### Crystals that contain tin: band gap and effective electron mass

Calculations with MS2, performed in VASP, provide the band gap and effective electron mass of the 11 crystals that contain tin tabulated below.

| crystal | band gap (eV) | electron mass (mₑ) |
|---|---|---|
| Sn3N4 (P6_3/m) | 0.297 | 0.080 |
| CsSnIBrCl (Pmmm) | 0.318 | 0.065 |
| SiSn5N8 (Pm) | 0.696 | 0.159 |
| Sn3As4 (P-43m) | 0.717 | 0.209 |
| CsSnCl3 (cubic perovskite) | 0.839 | 0.176 |
| Ge3SnO8 (Immm) | 1.438 | 0.201 |
| Si3Sn3N8 (Pm) | 1.602 | 0.293 |
| SnO2 (P6_3/mmc) | 1.942 | 0.254 |
| SnO2 (C222_1) | 2.539 | 0.457 |
| TiSnPb2O6 (Fm-3m) | 2.699 | 0.275 |
| HfSnO4 (I4_1/a) | 3.457 | 0.374 |

The data suggest that band gap and effective electron mass are linked, in the sense that a larger effective electron mass is mostly found together with a larger band gap. A counterexample is provided by CsSnIBrCl and Sn3N4. The former has the larger band gap, 0.318 eV as opposed to 0.297 eV, but the smaller effective electron mass, 0.065 mₑ as opposed to 0.080 mₑ.